### Results for crystals of space group Pm: formation energy, minimum optical phonon frequency, Debye temperature and bulk modulus

This table holds calculated formation energy, minimum optical phonon frequency, Debye temperature and bulk modulus for 8 crystals of space group Pm. The calculations used PET-OMat-S and were run in UPET 0.3.1.

| crystal | formation energy (eV/atom) | min. optical phonon at Γ (cm⁻¹) | elastic Debye temperature (K) | bulk modulus (GPa) |
|---|---|---|---|---|
| AlIn2AsN4 | −0.097 | 67.50 | 370 | 108.75 |
| Co2NiPdGe4 | −0.286 | 93.40 | 349 | 138.72 |
| NiPdIr2Ge4 | −0.339 | 77.42 | 307 | 145.61 |
| Ni3Pt3SiGe2 | −0.421 | 66.80 | 252 | 173.82 |
| Ti2PdPtGe4 | −0.435 | 64.06 | 266 | 115.97 |
| Nb3IrSi4 | −0.447 | 64.57 | 361 | 186.59 |
| CoPt7Si8 | −0.652 | 10.64 | 316 | 176.81 |
| ScAl2GaN4 | −1.230 | 147.33 | 667 | 166.97 |

The formation energy ranges from −1.230 eV/atom for ScAl2GaN4 to −0.097 eV/atom for AlIn2AsN4. Where the formation energy is higher, the bulk modulus is mostly lower. The tendency does not hold for NiPdIr2Ge4 and Ti2PdPtGe4. Here NiPdIr2Ge4 has the higher formation energy, −0.339 eV/atom against −0.435 eV/atom, but a higher bulk modulus, 145.61 GPa against 115.97 GPa.

Some of these crystals exist only on paper. Calculations like these cannot show whether all of them can be made.